### A comparison of maximum zone-centre phonon frequency without LO shift, minimum optical phonon frequency and mean nearest-neighbour distance for crystals that contain iodine

This table gives calculated values of the maximum zone-centre phonon frequency without LO shift, minimum optical phonon frequency and mean nearest-neighbour distance for 16 crystals that contain iodine, with every calculation done in VASP 6.6.1 at the PBE+D3(BJ) level.

```
crystal         max. phonon at Γ, no LO shift (cm⁻¹)  min. optical phonon at Γ (cm⁻¹)  mean nearest-neighbour distance (Å)
Zn2AsI (P3m1)                                    260                             32.0                                 2.49
Sr2I3Br (P3m1)                                   156                             19.8                                 3.21
HfAsI (P3m1)                                     214                             77.0                                 2.73
ZnCdAsI (R3m)                                    255                             35.0                                 2.54
HfI2F2 (Cmmm)                                    426                             37.6                                 2.33
LiBiI4 (C2/m)                                    223                             39.3                                 3.00
BiTeI (P6_3mc)                                   155                             18.9                                 3.12
SnPbI4 (P2/m)                                    129                             32.8                                 3.20
AuBiAsI (R3m)                                    257                             11.0                                 2.61
AsI3 (R-3)                                       199                             43.0                                 2.83
MgI2 (R-3m)                                      267                             64.8                                 2.91
BiI3 (P-31m)                                     137                             34.0                                 3.09
ZrPI (P3m1)                                      320                             94.2                                 2.69
CuI (P4/nmm)                                     155                             33.1                                 2.65
Ca2I3Br (P3m1)                                   231                             20.1                                 3.05
MgZnI4 (P2/m)                                    248                             46.0                                 2.86
```

- The two ends of the range of mean nearest-neighbour distance are Sr2I3Br, with the largest mean nearest-neighbour distance of 3.21 Å, and HfI2F2, with the smallest mean nearest-neighbour distance of 2.33 Å.
- Crystals with a larger mean nearest-neighbour distance tend to have a lower maximum zone-centre phonon frequency without LO shift, although this is a general tendency and not a strict rule.
- Ca2I3Br does not follow this trend, however: its mean nearest-neighbour distance is larger than that of CuI (3.05 Å against 2.65 Å), yet its maximum zone-centre phonon frequency without LO shift, 231 cm⁻¹, is higher than the 155 cm⁻¹ of CuI.